### Crystals that contain gold compared by density and volume per atom

VASP calculations at the r2SCAN level gave the density and volume per atom of the 7 crystals that contain gold listed here. The column for mean atomic mass is derived from the formula alone.

```
crystal      structure  density (g/cm³)  volume per atom (Å³)  mean atomic mass (u)
CsRbAgAuCl6      F-43m             4.55                 26.84                    74
Cs2AgAuBr6      I4/mmm             5.07                 34.39                   105
AuCl          I4_1/amd             7.50                 25.73                   116
GaAuBrN            R3m             8.37                 17.89                    90
In2CuAgAu         P3m1            10.16                 19.55                   120
AuPd              Imma            15.54                 16.21                   152
TiAu8           I4/mmm            17.19                 17.42                   180
```

- The volume per atom ranges from 16.21 Å³ for AuPd to 34.39 Å³ for Cs2AgAuBr6.
- Crystals with a higher density mostly have a smaller volume per atom.
- Compare Cs2AgAuBr6 and CsRbAgAuCl6: the density is 5.07 g/cm³ against 4.55 g/cm³, the volume per atom 34.39 Å³ against 26.84 Å³, so Cs2AgAuBr6 combines a higher density with a volume per atom that is larger.
- Since density is mean atomic mass over volume per atom, Cs2AgAuBr6 is denser than CsRbAgAuCl6 as long as its heavier atoms (105 u against 74 u) outweigh its larger volume per atom, which is the case here.
- The 3 crystals that contain silver have a mean volume per atom of 26.93 Å³, the others one of 19.31 Å³.